Values of band gaps were calculated for 11 crystals of space group Cmmm using LDA in ABINIT and are tabulated here. Before the present calculations, each structure was relaxed with r2SCAN. Mean atomic masses are taken from the chemical formulas, not from the calculations.

| crystal | band gap (eV) | mean atomic mass (u) |
|---|---|---|
| CsAsI4 | 0.9 | 119.24 |
| CsAsBr4 | 1.5 | 87.91 |
| ZrSn2Pb3O9 | 2.5 | 72.95 |
| AlMo | 0.0 | 61.47 |
| IrRuO4 | 0.0 | 59.55 |
| CsAsCl4 | 1.9 | 58.27 |
| Sr3ZrSn2O9 | 2.5 | 49.03 |
| ScTaO4 | 2.5 | 48.32 |
| YSc2InN4 | 0.7 | 43.71 |
| Ba2SrTi3O9 | 1.7 | 43.32 |
| Co3NiSi8 | 0.0 | 38.35 |

Replacing one element by the next heavier one in its group lowers the band gap at every step: CsAsCl4 1.9 eV, CsAsBr4 1.5 eV, CsAsI4 0.9 eV. The band gap and the mean atomic mass show no clear relation in this table. Averaged over the 5 crystals that contain oxygen, the band gap is 1.8 eV. For the rest of the table the mean is 0.8 eV.